### Results for point defects in crystals that contain germanium: outward shift of the neighbours and maximum shift of a host atom

The table lists 17 point defects in crystals that contain germanium with their outward shift of the neighbours and maximum shift of a host atom. All values were calculated with r2SCAN in VASP.

```json
[
  {"crystal": "GeSb2Te4", "crystal structure": "–", "defect": "Te vacancy (next to 6 Sb), sheet, cell of 27 atoms", "mean outward shift of neighbours (Å)": -0.14, "max. shift of a host atom (Å)": 0.35},
  {"crystal": "Ta5Ge3", "crystal structure": "I4/mcm", "defect": "Ta vacancy (11-fold site), cell of 31 atoms", "mean outward shift of neighbours (Å)": -0.05, "max. shift of a host atom (Å)": 0.30},
  {"crystal": "K3AuGe4", "crystal structure": "Pmmn", "defect": "Au-on-Ge antisite (site 2 of 2), cell of 32 atoms", "mean outward shift of neighbours (Å)": -0.01, "max. shift of a host atom (Å)": 0.26},
  {"crystal": "Ge7Te6Se", "crystal structure": "R3", "defect": "Se-on-Te antisite (site 1 of 2), cell of 28 atoms", "mean outward shift of neighbours (Å)": -0.06, "max. shift of a host atom (Å)": 0.13},
  {"crystal": "Ge6TeSe5", "crystal structure": "Cm", "defect": "Se vacancy (site 3 of 3), cell of 35 atoms", "mean outward shift of neighbours (Å)": -0.18, "max. shift of a host atom (Å)": 0.65},
  {"crystal": "SiGe4Sn", "crystal structure": "P3m1", "defect": "Sn-on-Ge antisite (next to 3 Ge and 1 Sn), cell of 24 atoms", "mean outward shift of neighbours (Å)": 0.11, "max. shift of a host atom (Å)": 0.15},
  {"crystal": "Si5Ge2C3", "crystal structure": "R3m", "defect": "C vacancy (site 3 of 3), cell of 29 atoms", "mean outward shift of neighbours (Å)": -0.26, "max. shift of a host atom (Å)": 1.42},
  {"crystal": "Ca2Pd3Ge", "crystal structure": "R-3m", "defect": "Ge vacancy, cell of 23 atoms", "mean outward shift of neighbours (Å)": 0.02, "max. shift of a host atom (Å)": 0.08},
  {"crystal": "Si4GeSn2C5", "crystal structure": "Pm", "defect": "C-on-Sn antisite (4-fold site), cell of 24 atoms", "mean outward shift of neighbours (Å)": -0.06, "max. shift of a host atom (Å)": 0.50},
  {"crystal": "WMo3Si4Ge4", "crystal structure": "P4mm", "defect": "Si vacancy (next to 4 Ge, 5 Mo and 1 Si), cell of 23 atoms", "mean outward shift of neighbours (Å)": -0.01, "max. shift of a host atom (Å)": 0.15},
  {"crystal": "Si8Ge7C", "crystal structure": "C2", "defect": "Si-on-Ge antisite (site 2 of 4), cell of 32 atoms", "mean outward shift of neighbours (Å)": -0.04, "max. shift of a host atom (Å)": 0.04},
  {"crystal": "Si5GeSn2", "crystal structure": "Cmm2", "defect": "Sn-on-Ge antisite, cell of 32 atoms", "mean outward shift of neighbours (Å)": 0.13, "max. shift of a host atom (Å)": 0.14},
  {"crystal": "Si9Ge", "crystal structure": "Cm", "defect": "Ge-on-Si antisite (site 1 of 9), cell of 30 atoms", "mean outward shift of neighbours (Å)": 0.03, "max. shift of a host atom (Å)": 0.04},
  {"crystal": "Si4GeC", "crystal structure": "Imm2", "defect": "C vacancy, cell of 29 atoms", "mean outward shift of neighbours (Å)": -0.06, "max. shift of a host atom (Å)": 0.19},
  {"crystal": "Si3Ge4Sn3", "crystal structure": "R3m", "defect": "Si vacancy (next to 1 Ge and 3 Si), cell of 29 atoms", "mean outward shift of neighbours (Å)": -0.53, "max. shift of a host atom (Å)": 2.10},
  {"crystal": "Li2Ga2SiGe", "crystal structure": "P-4m2", "defect": "Ge-on-Ga antisite, cell of 24 atoms", "mean outward shift of neighbours (Å)": 0.04, "max. shift of a host atom (Å)": 0.05},
  {"crystal": "Si2GeSn", "crystal structure": "P3m1", "defect": "Si-on-Sn antisite, cell of 36 atoms", "mean outward shift of neighbours (Å)": -0.17, "max. shift of a host atom (Å)": 0.18}
]
```

In general, a larger maximum shift of a host atom goes with a smaller outward shift of the neighbours. The Sn-on-Ge antisite in SiGe4Sn and the Si-on-Ge antisite in Si8Ge7C go against this. The Sn-on-Ge antisite in SiGe4Sn has a larger maximum shift of a host atom (0.15 Å against 0.04 Å), yet its outward shift of the neighbours is larger (0.11 Å against −0.04 Å). The Au-on-Ge antisite in K3AuGe4 and the Se-on-Te antisite in Ge7Te6Se also break the trend. The Au-on-Ge antisite in K3AuGe4 has the larger maximum shift of a host atom (0.26 Å against 0.13 Å), but its outward shift of the neighbours is larger (−0.01 Å against −0.06 Å).